# Crystals of two elements: Young's modulus and volume per atom

For 9 crystals of two elements, the following table gives the Young's modulus and volume per atom as calculated with TPSS in VASP 6.6.1.

| crystal | Young's modulus (GPa) | volume per atom (Å³) |
|---|---|---|
| MgO (rock salt) | 298.16 | 9.5 |
| MgO (P6_3/mmc) | 159.16 | 11.2 |
| WO3 (ReO3 type) | 328.09 | 14.1 |
| MgAg3 (Cu3Au type) | 89.78 | 17.5 |
| GaP (zinc blende) | 129.45 | 20.6 |
| WS3 (ReO3 type) | 111.72 | 25.6 |
| InAs (zinc blende) | 64.20 | 29.3 |
| AlSb (wurtzite) | 73.30 | 29.9 |
| BaCl2 (fluorite) | 32.69 | 33.1 |

If you sort the crystals by Young's modulus, the volume per atom generally falls as you go, if not at every single step. WO3 goes against this: its Young's modulus is higher than that of MgO (rock salt) (328.09 GPa against 298.16 GPa), yet its volume per atom is larger (14.1 Å³ against 9.5 Å³). No crystal here goes above the Young's modulus of WO3, which is 328.09 GPa, or below that of BaCl2, which is 32.69 GPa. The 3 crystals that contain oxygen have a mean Young's modulus of 261.80 GPa. The others average 83.52 GPa.